The elastic constant C44, entropy at 298 K and elastic constant C12 of 14 crystals that contain vanadium were computed with PET-OMAD-S in UPET. The table collects the results. Mean atomic masses are taken from the formulas, not from the calculations.

| crystal | C44 (GPa) | mean atomic mass (u) | entropy at 298 K (J/(K·mol of atoms)) | C12 (GPa) |
|---|---|---|---|---|
| VInFe2 (Heusler) | 84.9 | 69 | 27.95 | 165 |
| VCr (CsCl type) | 16.3 | 51 | 25.10 | 144 |
| TaV2N3 (R32) | 213.7 | 54 | 13.81 | 157 |
| VB2 (P6/mmm) | 234.8 | 24 | 10.66 | 128 |
| V2C (CdI2 type) | 55.6 | 38 | 15.99 | 115 |
| VW (Fd-3m) | 59.6 | 117 | 29.69 | 182 |
| VSi2 (I4/mmm) | 177.8 | 36 | 19.18 | 164 |
| VPt (P4/mmm) | 173.1 | 123 | 31.20 | 79 |
| VAl3 (I4/mmm) | 90.8 | 33 | 21.24 | 93 |
| VWSi4 (P4/mmm) | 171.0 | 58 | 20.68 | 135 |
| VMo (CsCl type) | 33.0 | 73 | 27.00 | 152 |
| V2Ga (I4/mmm) | 81.0 | 57 | 27.94 | 171 |
| VSiGe (I4mm) | 154.9 | 51 | 23.88 | 143 |
| VSe (WC type) | 117.7 | 65 | 26.10 | 88 |

In this set, the elastic constant C12 does not follow the elastic constant C44 in any clear way. VPt and VWSi4 are close in elastic constant C44 (173.1 GPa, 171.0 GPa) but not in elastic constant C12 (79 GPa, 135 GPa). The highest elastic constant C12 in the table is that of VW, 182 GPa. The lowest is that of VPt, 79 GPa.